**Volume per atom, density of states near the Fermi level, density and formation energy in crystals that contain titanium**

This table covers 11 crystals that contain titanium. Its columns give the volume per atom, density of states near the Fermi level, density and formation energy. The numbers come from LDA calculations run in Quantum ESPRESSO.

```json
[
  {"crystal": "Ti2WSi2", "structure": "P4/mbm", "volume per atom (Å³)": 14.090, "DOS within 0.2 eV of the Fermi level (states/eV per atom)": 0.402, "density (g/cm³)": 7.91, "formation energy (eV/atom)": -0.75},
  {"crystal": "TiSi", "structure": "rock salt", "volume per atom (Å³)": 15.540, "DOS within 0.2 eV of the Fermi level (states/eV per atom)": 0.298, "density (g/cm³)": 4.06, "formation energy (eV/atom)": -0.51},
  {"crystal": "Zr2HfTiSi4", "structure": "Pmm2", "volume per atom (Å³)": 16.399, "DOS within 0.2 eV of the Fermi level (states/eV per atom)": 0.405, "density (g/cm³)": 6.60, "formation energy (eV/atom)": -0.59},
  {"crystal": "Ti3Hg", "structure": "Cu3Au type", "volume per atom (Å³)": 16.378, "DOS within 0.2 eV of the Fermi level (states/eV per atom)": 1.226, "density (g/cm³)": 8.72, "formation energy (eV/atom)": -0.16},
  {"crystal": "Ti3NbN4", "structure": "R-3m", "volume per atom (Å³)": 9.405, "DOS within 0.2 eV of the Fermi level (states/eV per atom)": 0.422, "density (g/cm³)": 6.46, "formation energy (eV/atom)": -2.00},
  {"crystal": "HfTiWN3", "structure": "P3m1", "volume per atom (Å³)": 9.997, "DOS within 0.2 eV of the Fermi level (states/eV per atom)": 0.433, "density (g/cm³)": 12.52, "formation energy (eV/atom)": -1.54},
  {"crystal": "Ti2VSi2", "structure": "P4/mbm", "volume per atom (Å³)": 13.818, "DOS within 0.2 eV of the Fermi level (states/eV per atom)": 0.535, "density (g/cm³)": 4.88, "formation energy (eV/atom)": -0.77},
  {"crystal": "Hf3TiN4", "structure": "Imm2", "volume per atom (Å³)": 10.673, "DOS within 0.2 eV of the Fermi level (states/eV per atom)": 0.262, "density (g/cm³)": 12.43, "formation energy (eV/atom)": -2.11},
  {"crystal": "TiIrO3", "structure": "R3c", "volume per atom (Å³)": 10.229, "DOS within 0.2 eV of the Fermi level (states/eV per atom)": 0.898, "density (g/cm³)": 9.35, "formation energy (eV/atom)": -1.99},
  {"crystal": "Ti4NbN5", "structure": "R-3m", "volume per atom (Å³)": 9.343, "DOS within 0.2 eV of the Fermi level (states/eV per atom)": 0.380, "density (g/cm³)": 6.30, "formation energy (eV/atom)": -2.04},
  {"crystal": "TiNbCo4", "structure": "F-43m", "volume per atom (Å³)": 11.612, "DOS within 0.2 eV of the Fermi level (states/eV per atom)": 1.452, "density (g/cm³)": 8.97, "formation energy (eV/atom)": -0.30}
]
```

Which crystal has the largest volume per atom? The answer is Zr2HfTiSi4, with 16.399 Å³. The smallest volume per atom is found for Ti4NbN5, with 9.343 Å³. The volume per atom and the formation energy tend to move together. Where the volume per atom is larger, the formation energy is usually higher too. A few crystals may not follow this. Not every crystal follows this trend. Compare Ti2WSi2 with TiNbCo4. Ti2WSi2 has the larger volume per atom of the two, 14.090 Å³ against 11.612 Å³. Yet its formation energy is lower, -0.75 eV/atom against -0.30 eV/atom. Likewise, Hf3TiN4 and Ti3NbN4 do not fit the tendency. The volume per atom of Hf3TiN4, 10.673 Å³, is larger than the 9.405 Å³ of Ti3NbN4. Even so, Hf3TiN4 has the lower formation energy. Its value is -2.11 eV/atom, while Ti3NbN4 has -2.00 eV/atom. Some crystals contain nitrogen. There are 4 of them. On average, their volume per atom is 9.854 Å³. For the others, the average is 14.009 Å³.